# Computed densities of states near the Fermi level for a set of crystals of two elements

The table below lists the densities of states near the Fermi level of 11 crystals of two elements, calculated with r2SCAN in VASP. The crystal structures used in these calculations had previously been relaxed with PBEsol. The mean atomic mass is determined by the formula of each crystal and is therefore independent of the calculations.

| crystal | DOS within 0.2 eV of the Fermi level (states/eV per atom) | mean atomic mass (u) |
|---|---|---|
| Hf3Nb2 (P3m1) | 1.182 | 144.26 |
| HfAs (P6_3/mmc) | 0.271 | 126.71 |
| Ag3Sb (Pmm2) | 0.272 | 111.34 |
| WN (WC type) | 0.476 | 98.92 |
| MgAg2 (Cmcm) | 0.306 | 80.02 |
| Al2Ru5 (R-3m) | 0.712 | 79.90 |
| GaFe3 (Fm-3m) | 0.921 | 59.31 |
| Nb4N3 (I4/mmm) | 0.371 | 59.09 |
| Fe3Co2 (I4/mmm) | 0.410 | 57.08 |
| Fe5Co2 (Fmmm) | 0.412 | 56.73 |
| MnFe3 (R-3m) | 0.749 | 55.62 |

For the crystals listed, density of states near the Fermi level and mean atomic mass appear to be unrelated, at least in any clear way. The density of states near the Fermi level ranges from 0.271 states/eV per atom for HfAs to 1.182 states/eV per atom for Hf3Nb2.